## Fermi velocity, basal-plane product of resistivity and mean free path and c-axis phonon-limited resistivity at 300 K for a set of crystals of space group P4/mmm that contain molybdenum

Here 8 crystals of space group P4/mmm that contain molybdenum are compared by their Fermi velocity, basal-plane product of resistivity and mean free path and c-axis phonon-limited resistivity at 300 K, each value calculated with PBEsol as implemented in the unnamed plane-wave code.

```
crystal	mean Fermi velocity (×10⁵ m/s)	basal-plane product of resistivity and mean free path (×10⁻¹⁶ Ω m²)	c-axis phonon-limited resistivity at 300 K (μΩ cm)
Ti2RuMo	4.882	6.221	11
CuMo	5.655	4.747	25
TaW2Mo	7.887	9.966	4
TaMo3	6.815	7.191	4
Ti2NiMo	2.944	7.809	36
Ti2AlMo	3.559	10.470	39
PtWMo2	6.057	5.918	12
Ti2CuMo	3.233	8.104	27
```

Reading down the column, TaW2Mo has the highest Fermi velocity, 7.887 ×10⁵ m/s, and Ti2NiMo the lowest, 2.944 ×10⁵ m/s. Next, set c-axis phonon-limited resistivity at 300 K against Fermi velocity. On the whole, the crystals with a higher c-axis phonon-limited resistivity at 300 K are those with a lower Fermi velocity. Compare CuMo with Ti2RuMo. With 25 μΩ cm against 11 μΩ cm, CuMo has the higher c-axis phonon-limited resistivity at 300 K, and still its Fermi velocity is higher: 5.655 ×10⁵ m/s against 4.882 ×10⁵ m/s. Among the crystals, 4 contain titanium. Their mean Fermi velocity is 3.655 ×10⁵ m/s, while that of the others is 6.604 ×10⁵ m/s.